Computed values: Debye temperature, bulk modulus, Poisson's ratio and Young's modulus of crystals with the rock-salt structure that contain sulfur

Below are 10 crystals with the rock-salt structure that contain sulfur. For each, the Debye temperature, bulk modulus, Poisson's ratio and Young's modulus were calculated. The calculations used PBEsol in VASP.

| crystal | elastic Debye temperature (K) | bulk modulus (GPa) | Poisson's ratio | Young's modulus (GPa) |
|---|---|---|---|---|
| PtS | 230.89 | 178.81 | 0.41 | 99.96 |
| NiS | 434.23 | 157.60 | 0.34 | 146.74 |
| ZnS | 415.27 | 99.97 | 0.28 | 129.57 |
| CeS | 344.30 | 100.30 | 0.27 | 139.92 |
| NdS | 298.19 | 75.10 | 0.27 | 105.85 |
| SrS | 336.51 | 53.22 | 0.23 | 85.31 |
| SmS | 310.72 | 67.49 | 0.22 | 115.29 |
| EuS | 302.62 | 62.48 | 0.21 | 109.32 |
| GeS | 422.38 | 72.45 | 0.20 | 129.17 |
| MnS | 414.51 | 61.87 | 0.20 | 111.15 |

- The Young's modulus is highest for NiS and lowest for SrS. The values are 146.74 GPa and 85.31 GPa.
- Where the Debye temperature is higher, the Young's modulus is mostly higher too.
- SrS is an exception. Its Debye temperature is higher than that of NdS, 336.51 K against 298.19 K. Yet its Young's modulus is lower, 85.31 GPa against 105.85 GPa.
- The tendency fails for GeS and CeS too. With 422.38 K against 344.30 K, GeS has the higher Debye temperature. Its Young's modulus, 129.17 GPa, is lower than the 139.92 GPa found for CeS.